Calculated Debye temperature, volume per atom and elastic constant C12 for crystals that contain iodine

For 7 crystals that contain iodine, the Debye temperature, volume per atom and elastic constant C12 were calculated with PBE using CP2K 2026.2, and the results are given below.

\begin{tabular}{lrrrr}
\hline
crystal & structure & elastic Debye temperature (K) & volume per atom (Å³) & C12 (GPa) \\
\hline
K2ReI6 & Fm-3m & 93.5 & 42.89 & 8 \\
CuI & zinc blende & 176.3 & 28.89 & 33 \\
TlI & CsCl type & 96.5 & 39.92 & 9 \\
CsRbICl & R3m & 118.0 & 48.59 & 6 \\
LaSc2S4I & P4/mmm & 226.9 & 30.97 & 55 \\
TlI & rock salt & 94.8 & 45.09 & 5 \\
RbPbI3 & cubic perovskite & 109.8 & 52.88 & 4 \\
\hline
\end{tabular}

The elastic constant C12 and the volume per atom tend to move in opposite directions: a higher elastic constant C12 usually goes with a smaller volume per atom. CsRbICl goes against this tendency: its elastic constant C12 is higher than that of TlI (rock salt) (6 GPa against 5 GPa), yet its volume per atom is larger (48.59 Å³ against 45.09 Å³). Among these crystals, the volume per atom is largest for RbPbI3 (52.88 Å³) and smallest for CuI (28.89 Å³).